## Crystals that contain oxygen and their computed band gaps

We computed band gaps with r2SCAN in the unnamed code for 11 crystals that contain oxygen, and the table gives the results. The geometries come from an earlier relaxation with PBE. The mean atomic mass column is not a result of the calculations but follows from the formula.

| crystal | structure | band gap (eV) | mean atomic mass (u) |
|---|---|---|---|
| MgSnBi2O6 | Cm | 3.17 | 65.7 |
| TiVO4 | I4_1md | 0.00 | 27.1 |
| CdRh2O4 | spinel | 1.20 | 54.6 |
| Ca3Cu2Cl2O4 | I4/mmm | 0.00 | 34.7 |
| Mg2TiSiO6 | R3 | 3.82 | 22.1 |
| SrMgO2 | Pnma | 4.21 | 36.0 |
| TaAlO4 | Cmc2_1 | 3.84 | 45.3 |
| Ru2O3 | C2/c | 0.00 | 50.0 |
| LuTaO4 | C2 | 3.34 | 70.0 |
| Ba3LiRu2O9 | P6_3/mmc | 0.00 | 51.0 |
| ScHg2SbO6 | Fm-3m | 0.00 | 66.4 |

For these crystals, the mean atomic mass does not follow the band gap in any consistent way. Mg2TiSiO6 and TaAlO4 have nearly the same band gap (3.82 eV and 3.84 eV), but clearly different mean atomic masses: 22.1 u against 45.3 u.